**Crystals with the zinc-blende structure: lattice parameter a and elastic constant C12**

This table holds calculated lattice parameter a and elastic constant C12 for 11 crystals with the zinc-blende structure. The method was LDA, and the program GPAW 26.7.0.

\begin{tabular}{lrr}
\hline
crystal & a (Å) & C12 (GPa) \\
\hline
HgTe & 6.4270 & 42.2 \\
AlSb & 6.0987 & 43.1 \\
InAs & 6.0196 & 49.1 \\
CdS & 5.7481 & 62.1 \\
AlAs & 5.6363 & 57.4 \\
GaAs & 5.6319 & 55.7 \\
SnC & 4.9829 & 105.0 \\
HfC & 4.9620 & 170.6 \\
TaC & 4.7546 & 194.6 \\
BAs & 4.7391 & 77.4 \\
SiC & 4.3353 & 144.1 \\
\hline
\end{tabular}

In general, the elastic constant C12 is lower where the lattice parameter a is larger. One departure from this concerns CdS and GaAs. Although the lattice parameter a of CdS is larger, at 5.7481 Å against 5.6319 Å, its elastic constant C12 is higher, at 62.1 GPa against 55.7 GPa. The highest elastic constant C12 in the table is that of TaC, at 194.6 GPa, and the lowest is that of HgTe, at 42.2 GPa.